Band gap and mean nearest-neighbour distance of single layers, calculated values

The table below gives the band gap and mean nearest-neighbour distance of 9 single layers, as calculated with PW91 in VASP 6.6.1.

```
crystal   band gap (eV)  mean nearest-neighbour distance (Å)
SrSn3O4             1.9                               2.2267
BiTeI               1.5                               3.1455
GeSb2Te4            0.3                               2.9918
Sn3PbO4             2.6                               2.2468
HfTeS               0.0                               2.6664
Sc2ZnS4             0.0                               2.4001
Ge2P2Te             0.0                               2.4498
VS2                 0.0                               2.3535
YTeI                2.1                               3.0605
```

The largest mean nearest-neighbour distance in the table belongs to BiTeI (3.1455 Å). The smallest is that of SrSn3O4 (2.2267 Å). The mean nearest-neighbour distance and the band gap do not appear to be related in any systematic way here.